# Minimum direct gap, minimum optical phonon frequency and effective electron mass for a set of crystals of space group P3m1

We computed the minimum direct gap, minimum optical phonon frequency and effective electron mass of 9 crystals of space group P3m1 with PBEsol+D3 in SIESTA 5.4.2. The values are listed below.

\begin{tabular}{lrrr}
\hline
crystal & minimum direct gap (eV) & min. optical phonon at Γ (cm⁻¹) & electron mass (mₑ) \\
\hline
Al2CS & 2.24 & 145.0 & 0.37 \\
MgZnO2 & 1.86 & 129.0 & 0.24 \\
Al2SbP & 0.32 & 60.1 & 0.16 \\
Al3SbAsP & 0.69 & 51.6 & 0.33 \\
Mg4TeS3 & 1.41 & 41.2 & 0.24 \\
Zn2TeSe & 0.61 & 39.7 & 0.10 \\
Zn3Te2Se & 0.71 & 29.1 & 0.09 \\
Ga4TeSe2S & 0.59 & 24.1 & 0.10 \\
MgCd3Se2S2 & 1.07 & 19.1 & 0.12 \\
\hline
\end{tabular}

The effective electron mass is largest for Al2CS (0.37 mₑ) and smallest for Zn3Te2Se (0.09 mₑ). Looking down the table, one sees that the minimum optical phonon frequency mostly follows the effective electron mass: crystals with a larger effective electron mass usually have a higher minimum optical phonon frequency. A comparison of MgCd3Se2S2 with Zn3Te2Se runs against this tendency: MgCd3Se2S2 has a larger effective electron mass (0.12 mₑ against 0.09 mₑ), and yet its minimum optical phonon frequency, 19.1 cm⁻¹, is lower than the 29.1 cm⁻¹ of Zn3Te2Se. The mean effective electron mass is 0.10 mₑ for the 4 crystals that contain selenium and 0.27 mₑ for all other entries.